## Point defects in crystals that contain nickel: defect formation energy, maximum shift of a host atom and outward shift of the neighbours

The table lists the defect formation energy, maximum shift of a host atom and outward shift of the neighbours of 10 point defects in crystals that contain nickel. All values were calculated with PET-OMat-S in UPET.

| crystal | crystal structure | defect | defect formation energy (eV) | max. shift of a host atom (Å) | mean outward shift of neighbours (Å) |
|---|---|---|---|---|---|
| Al3Ni | Cmmm | Ni vacancy, cell of 47 atoms | 1.437 | 0.12 | 0.04 |
| YNiSb | half-Heusler | Ni-on-Sb antisite, cell of 24 atoms | 3.522 | 0.07 | 0.06 |
| NiPdGe | P4/nmm | Ni vacancy, cell of 23 atoms | 0.966 | 0.08 | −0.05 |
| TiNiSi2 | P4/mmm | Si-on-Ti antisite, cell of 32 atoms | 3.212 | 0.21 | −0.09 |
| NiW | P4/mmm | Ni vacancy, cell of 31 atoms | 2.444 | 0.09 | −0.01 |
| NiPdSi | P-62m | Si vacancy (next to 6 Ni and 3 Pd), cell of 26 atoms | 3.003 | 0.05 | −0.05 |
| CoNiSi4 | C2/m | Ni vacancy, cell of 35 atoms | 2.462 | 0.15 | −0.11 |
| Ni3Sn | P6_3/mmc | Ni vacancy, cell of 23 atoms | 0.840 | 0.09 | −0.01 |
| FeNi3 | I4/mmm | Ni vacancy (site 2 of 2), cell of 31 atoms | 1.766 | 0.05 | −0.03 |
| MnInNi2 | Heusler | Mn vacancy, cell of 31 atoms | 1.480 | 0.05 | 0.05 |

Of all crystals listed, the Ni-on-Sb antisite in YNiSb has the highest defect formation energy (3.522 eV). The Ni vacancy in Ni3Sn has the lowest defect formation energy (0.840 eV). Within this set, the outward shift of the neighbours does not follow the defect formation energy in any evident way. Of the crystals listed, 3 contain silicon. These have a mean defect formation energy of 2.892 eV, compared with 1.779 eV for the remainder.